## Comparing formation energy and density of states near the Fermi level in crystals of space group P-3m1

The table below collects the formation energy and density of states near the Fermi level for 16 crystals of space group P-3m1, computed with rev-vdW-DF2 in VASP. As for the mean atomic mass, that's read straight off the formula rather than computed.

| crystal | formation energy (eV/atom) | mean atomic mass (u) | DOS within 0.2 eV of the Fermi level (states/eV per atom) |
|---|---|---|---|
| FeBr2 | −0.637 | 72 | 0.94 |
| Ti2Ge2Te5 | −0.349 | 98 | 0.73 |
| PdWTe4 | 0.004 | 133 | 0.56 |
| Mn2Ge2O5 | −1.330 | 37 | 0.46 |
| VPtSe4 | −0.495 | 94 | 0.45 |
| Cd3Te2Se | −0.334 | 112 | 0.42 |
| Ti3Te2Se4 | −1.008 | 79 | 0.42 |
| TaPtSe4 | −0.548 | 115 | 0.39 |
| Hf2TiTe6 | −0.779 | 130 | 0.39 |
| TaSnSe4 | −0.514 | 103 | 0.38 |
| HfVSe2S2 | −1.190 | 75 | 0.33 |
| Sn3Te2Se4 | −0.236 | 103 | 0.29 |
| Hg2Sb2O5 | −0.714 | 81 | 0.19 |
| Ga2Sn2S5 | −0.552 | 60 | 0.18 |
| Sn2Sb2O5 | −1.036 | 62 | 0.12 |
| Ge2Sb2O5 | −0.933 | 52 | 0.09 |

On the whole, formation energy and mean atomic mass go up together, in the sense that crystals whose formation energy is higher mostly have a higher mean atomic mass. One exception is VPtSe4 against Hf2TiTe6: VPtSe4 has the higher formation energy (−0.495 eV/atom against −0.779 eV/atom), yet its mean atomic mass is lower, 94 u against 130 u.